For 10 films that contain niobium I calculated the mean nearest-neighbour distance and surface energy with MACE-MPA-0, running the calculations in MACE. The results are in the table that follows.

```
crystal,crystal structure,film,mean nearest-neighbour distance (Å),surface energy (J/m²)
NbRuO4(100),Cmmm,9.7 Å,1.975,0.925
NbAlO4(100),C2/m,11.6 Å,1.882,1.405
TaNbP2(010),Pc,4.7 Å,2.478,1.870
TaNbAl6(010),C2/m,7.7 Å,2.670,2.037
Nb2CN(100),Imm2,6.0 Å,2.118,2.114
HfNbCN(11-20),R3m,6.4 Å,2.103,2.549
Nb2W3(010),Fmmm,4.5 Å,2.655,2.639
ScNb2VB4(010),Amm2,6.6 Å,2.047,2.725
ZrNbC2(11-20),R-3m,6.4 Å,2.141,2.818
Ta2NbC3(10-10),P-3m1,8.2 Å,2.110,2.960
```

The mean nearest-neighbour distance ranges from 1.882 Å for NbAlO4(100) to 2.670 Å for TaNbAl6(010). Knowing the mean nearest-neighbour distance of a crystal in this table tells me little about its surface energy.